For 9 films with (001) faces I ran PBEsol calculations in Quantum ESPRESSO 7.5 to get the density of states near the Fermi level and work function. The values are in the table. Before these runs, the structures were relaxed with PBE.

\begin{tabular}{lrrrr}
\hline
crystal & crystal structure & film & DOS within 0.2 eV of the Fermi level (states/eV per atom) & work function (eV) \\
\hline
CaC2(001) & Cmcm & 11.9 Å & 0.241 & 2.52 \\
Cu(001) & fcc & 9.1 Å & 0.289 & 4.62 \\
AlPd(001) & – & 7 Å, Al at the surface & 0.316 & 4.52 \\
CuAuSn(001) & – & 13 Å, Sn at the surface & 0.339 & 4.59 \\
NbC(001) & rock salt & 4.5 Å & 0.360 & 3.50 \\
PdSi(001) & P2\_13 & 9.8 Å & 0.386 & 4.68 \\
Al4Cu(001) & – & 12 Å, Al at the surface & 0.402 & 4.31 \\
TiSiGe(001) & C2/c & 10.9 Å & 0.685 & 4.03 \\
TiSi(001) & Pnma & 10.0 Å & 0.866 & 4.14 \\
\hline
\end{tabular}

I get the smallest work function for CaC2(001) (2.52 eV) and the largest work function for PdSi(001) (4.68 eV). I checked whether the work function tracks the density of states near the Fermi level, and in this set it does not in any clear way. I split the table: the 3 crystals that contain copper average 4.51 eV in work function, the remaining ones 3.90 eV.